Using GPAW with PBEsol, we calculated the volumes per atom of 10 crystals of three elements. The results are tabulated here. Mean atomic masses follow directly from the chemical formulae and were not computed.

\begin{tabular}{lrrr}
\hline
crystal & structure & mean atomic mass (u) & volume per atom (Å³) \\
\hline
Hf3SiO8 & Immm & 57.6 & 11.3 \\
Al2CO & R3m & 20.5 & 11.5 \\
LiRh2As & Heusler & 71.9 & 12.7 \\
Pt8Bi2Te & P4/mmm & 191.5 & 18.1 \\
Nb5Pt2Mo & P-4m2 & 118.8 & 16.6 \\
Pt3Se4S2 & C2/m & 107.2 & 19.1 \\
MgCd5Se6 & P-3m1 & 88.3 & 21.9 \\
MgHgF3 & cubic perovskite & 56.4 & 12.8 \\
Nb2WMo3 & Cmm2 & 109.6 & 16.0 \\
MgSnO3 & Cm & 38.2 & 11.1 \\
\hline
\end{tabular}

We find the smallest volume per atom for MgSnO3, 11.1 Å³, and the largest for MgCd5Se6, 21.9 Å³. Crystals with a higher mean atomic mass tend to have a larger volume per atom as well. For Nb5Pt2Mo and MgCd5Se6, the trend is reversed: 118.8 u against 88.3 u in mean atomic mass, but 16.6 Å³ against 21.9 Å³ in volume per atom, so the volume per atom of Nb5Pt2Mo is smaller. A mean volume per atom of 11.3 Å³ is found for the 3 crystals that contain oxygen. The remaining crystals average 16.7 Å³.